The values in the following table, the density and mean nearest-neighbour distance of 9 crystals that contain carbon, were obtained from r2SCAN calculations in VASP. The column with the mean atomic mass comes from the formula of each crystal, not from the calculations. Calculations like these cannot confirm that every one of these crystals is obtainable, and a number of them exist only on paper.

\begin{tabular}{lrrr}
\hline
crystal & density (g/cm³) & mean atomic mass (u) & mean nearest-neighbour distance (Å) \\
\hline
NaCN (Pmmn) & 1.74 & 16 & 1.606 \\
Si11C (Pmm2) & 2.44 & 27 & 2.203 \\
NaAuC2N2 (R-3) & 4.36 & 45 & 1.524 \\
ZrVC2 (C2/m) & 6.27 & 42 & 2.180 \\
MgCoNi2C (P4/mmm) & 6.60 & 43 & 2.029 \\
Sr3Hf3In2C2 (P-4m2) & 7.53 & 105 & 2.566 \\
Hf5P2CN2 (Cm) & 11.55 & 99 & 2.281 \\
Ta3NbC4 (Pmmm) & 12.70 & 85 & 2.225 \\
Ta3WC4 (Cmmm) & 14.68 & 97 & 2.218 \\
\hline
\end{tabular}

The density ranges from 1.74 g/cm³ for NaCN up to 14.68 g/cm³ for Ta3WC4. Crystals with a higher mean atomic mass tend to have a higher density as well. Not every pair fits, however. Compared with Ta3NbC4, Sr3Hf3In2C2 has the higher mean atomic mass, 105 u against 85 u, and still its density of 7.53 g/cm³ is lower than the 12.70 g/cm³ of Ta3NbC4. Comparing Sr3Hf3In2C2 with Ta3NbC4, the heavier atoms of Sr3Hf3In2C2 would by themselves raise its density, but they occupy more room, 23.209 Å³ per atom against 11.179 Å³. As density is the mean atomic mass over the volume per atom, this difference in volume is what makes Sr3Hf3In2C2 the less dense of the two.